Calculations with PBE+D3(BJ), run in Quantum ESPRESSO 7.5, supply the volume per atom, minimum direct gap and minimum optical phonon frequency of the 7 crystals that contain tellurium in the table.

```
crystal            volume per atom (Å³)  minimum direct gap (eV)  min. optical phonon at Γ (cm⁻¹)
Sb2Te2Se (R-3m)                    29.6                      0.2                             49.5
InTe (R3m)                         35.0                      0.2                             33.0
BiAsTeSe2 (R3m)                    26.6                      0.4                             54.0
BiTeCl (P6_3mc)                    32.2                      1.2                             20.6
Al4TeSe2S (P3m1)                   25.1                      1.3                             22.1
Cs2HgTe (Heusler)                  43.9                      2.0                             33.5
MgTe (wurtzite)                    33.0                      2.6                             35.0
```

In this set, the minimum optical phonon frequency does not follow the minimum direct gap in any recognizable way. Averaged over the 3 crystals that contain selenium, the minimum optical phonon frequency comes to 41.9 cm⁻¹, compared with 30.5 cm⁻¹ for the rest.